We calculated the maximum atomic spin moment and gap between filled and empty levels of 14 point defects in crystals that contain oxygen. The method was PBE, and the runs were done in GPAW 26.7.0. All structures had already been relaxed with PBEsol. The values here were calculated on those structures.

| crystal | crystal structure | defect | max. spin moment of an atom (μB) | gap between filled and empty levels (eV) |
|---|---|---|---|---|
| Hf2TiVO8 | Cm | 12.5% N | 0.000 | 1.71 |
| GeO2 | P4_12_12 | Ge vacancy, cell of 23 atoms | 0.596 | 1.23 |
| Si2GeO6 | C2 | 4.17% N | 0.302 | 1.07 |
| SiO2 | C2/c | 8.33% N | 0.285 | 0.79 |
| Li8HfO6 | R-3 | 16.7% N | 0.260 | 0.42 |
| HfTiPb2O6 | R3m | 25% Ag | 0.333 | 0.11 |
| BaSrMgTeO6 | F-43m | 8.33% N | 0.271 | 0.10 |
| LiBO2 | P2_1/c | B vacancy, cell of 31 atoms | 0.613 | 0.08 |
| HfWO5 | Pmm2 | 10% N | 0.310 | 0.00 |
| AlFeBi2O6 | R3 | Bi vacancy (site 2 of 2), cell of 39 atoms | 3.643 | 0.00 |
| SiGeO4 | C222_1 | In-doped, cell of 24 atoms | 0.112 | 0.00 |
| Hf3TiO8 | I-42m | La-doped, cell of 24 atoms | 0.083 | 0.00 |
| ZrHf3O8 | Pmm2 | Ta-doped, cell of 24 atoms | 0.652 | 0.00 |
| TiO2 | P4_2/mnm | 25% Ta, −1% biaxial strain in the (001) plane | 0.270 | 0.00 |

For these crystals, the maximum atomic spin moment and the gap between filled and empty levels show no clear link. In the table, the Bi vacancy in AlFeBi2O6 has the largest maximum atomic spin moment. That value is 3.643 μB. At the other end sits Hf2TiVO8 with 12.5% N, with 0.000 μB.